## Results for crystals that contain silicon: mean nearest-neighbour distance and band gap

Calculations with HSE06 in the unnamed code provide the mean nearest-neighbour distance and band gap of 10 crystals that contain silicon, which are set out in the table below.

<table>
<tr><th>crystal</th><th>mean nearest-neighbour distance (Å)</th><th>band gap (eV)</th></tr>
<tr><td>ThLaPt4Si4 (Cmmm)</td><td>2.60</td><td>0.00</td></tr>
<tr><td>ThPt2Si2 (Fmmm)</td><td>2.59</td><td>0.00</td></tr>
<tr><td>WSi2 (I4/mmm)</td><td>2.58</td><td>0.00</td></tr>
<tr><td>TiTaSi4 (P2/c)</td><td>2.53</td><td>0.00</td></tr>
<tr><td>TiSi (Pnma)</td><td>2.47</td><td>0.00</td></tr>
<tr><td>SrSiO3 (cubic perovskite)</td><td>1.98</td><td>4.85</td></tr>
<tr><td>Si6GeSn5N16 (P1)</td><td>1.79</td><td>3.19</td></tr>
<tr><td>Si3GeSn2N8 (Cc)</td><td>1.78</td><td>3.50</td></tr>
<tr><td>Si3Ge2SnN8 (Cc)</td><td>1.76</td><td>4.33</td></tr>
<tr><td>SiPbO4 (F-43m)</td><td>1.67</td><td>3.04</td></tr>
</table>

As a rough tendency, rather than a strict rule, the mean nearest-neighbour distance is smaller for those crystals whose band gap is larger. An exception can be seen in SrSiO3 compared with SiPbO4, since SrSiO3 has a larger band gap (4.85 eV as opposed to 3.04 eV) but a larger mean nearest-neighbour distance (1.98 Å as opposed to 1.67 Å).